In what follows, 9 phosphorus interstitials are compared by their maximum shift of a host atom and maximum gap near the Fermi level, all calculated with PBEsol in VASP 6.6.1.

```
crystal	crystal structure	defect	max. shift of a host atom (Å)	max. gap near the Fermi level (eV)
GaPO4	I-4	P interstitial, cell of 31 atoms	1.74	2.0
InP	zinc blende	P interstitial, cell of 33 atoms	0.89	0.5
CuP2	P2_1/c	P interstitial, cell of 25 atoms	1.31	0.2
LiCoPO4	I-4	P interstitial, cell of 36 atoms	1.60	0.4
Ta2O5	Cmmm	P interstitial, cell of 29 atoms	0.88	1.2
Al2Ga2AsP3	R3m	P interstitial, cell of 33 atoms	1.32	0.3
Al2In3AsP4	Cm	P interstitial, cell of 31 atoms	0.85	0.8
GaP	zinc blende	P interstitial, cell of 33 atoms	0.74	0.8
GaBP2	P3m1	P interstitial, cell of 37 atoms	0.91	0.2
```

Of the crystals listed, the P interstitial in GaPO4 has the largest maximum shift of a host atom, 1.74 Å, and the P interstitial in GaP the smallest, 0.74 Å. In this table the maximum gap near the Fermi level and the maximum shift of a host atom show no clear relation. On average, the maximum shift of a host atom is 1.41 Å for the 3 crystals that contain oxygen, against 1.00 Å for the rest.